# Films that contain selenium: surface energy, electron affinity, minimum direct gap and ionisation energy

The table lists surface energy, electron affinity, minimum direct gap and ionisation energy for 10 films that contain selenium. All values are calculated with PBEsol in Quantum ESPRESSO 7.5.

```
crystal             crystal structure   film  surface energy (J/m²)  electron affinity (eV)  minimum direct gap (eV)  ionisation energy (eV)
MgZn2Se3(010)                    Imm2  6.1 Å                    0.4                    4.00                     2.20                     6.1
Mg2Zn3Se2S3(11-20)                R3m  5.9 Å                    0.5                    3.43                     2.62                     6.1
Zn3Cd2SeS4(11-20)                 R3m  7.9 Å                    0.4                    4.07                     1.88                     5.9
Cd5SeS4(11-20)                    R3m  8.3 Å                    0.4                    4.36                     1.56                     5.9
MgCdSe2(11-20)                    R3m  6.4 Å                    0.4                    3.85                     1.98                     5.8
MgCd4Se5(100)                   I-4m2  6.4 Å                    0.4                    4.08                     1.54                     5.6
BaTiAg2Se4(010)                  I222  3.7 Å                    0.3                    4.15                     1.70                     5.6
Hg2SeS(110)                    Pmc2_1  7.4 Å                    0.2                    4.82                     0.57                     5.4
Hg2TeSe(11-20)                    R3m  4.5 Å                    0.1                    3.97                     1.18                     5.1
Pb2TeSe(100)                     C2/m  7.2 Å                    0.4                    3.89                     0.31                     4.1
```

Where ionisation energy is higher, minimum direct gap is mostly larger as well. Cd5SeS4(11-20) and MgCdSe2(11-20) go against this. Cd5SeS4(11-20) has the higher ionisation energy (5.9 eV against 5.8 eV) but a smaller minimum direct gap (1.56 eV against 1.98 eV). Mean ionisation energy: 6.0 eV for the 3 crystals that contain zinc, 5.4 eV for the rest.